The table lists 12 films with (110) faces with their work function and density of states near the Fermi level. All values were calculated with r2SCAN+SOC in the unnamed plane-wave code. Relaxation of the structures was done earlier, with r2SCAN.

| crystal | crystal structure | film | work function (eV) | DOS within 0.2 eV of the Fermi level (states/eV per atom) |
|---|---|---|---|---|
| Ru(110) | fcc | 16.0 Å | 4.365 | 1.100 |
| Y4HfN5(110) | I4/m | 5.3 Å | 2.347 | 0.287 |
| Th(110) | fcc | 8.8 Å | 2.914 | 1.406 |
| Ag4TeSe5(110) | I4/m | 18.5 Å | 4.964 | 0.487 |
| Sc3AuRu2(110) | P4/mmm | 9.2 Å | 4.026 | 0.648 |
| TaAl5Rh4(110) | P4/mmm | 8.3 Å | 4.674 | 0.461 |
| Ti5Ru4W(110) | P4/mmm | 8.6 Å | 4.633 | 0.819 |
| MgNbPt2(110) | P4/mmm | 6.1 Å | 4.394 | 0.520 |
| Nb8Au(110) | I4/mmm | 13.7 Å | 4.511 | 1.087 |
| TaC(110) | zinc blende | 8.5 Å | 4.149 | 0.249 |
| Zr3AlIn2(110) | P4/mmm | 6.5 Å | 3.860 | 1.013 |
| MoAs2(110) | C2/m | 9.1 Å | 4.773 | 0.574 |

The data give no clear trend between the density of states near the Fermi level and the work function. Of all crystals in the table, Th(110) has the highest density of states near the Fermi level and TaC(110) the lowest.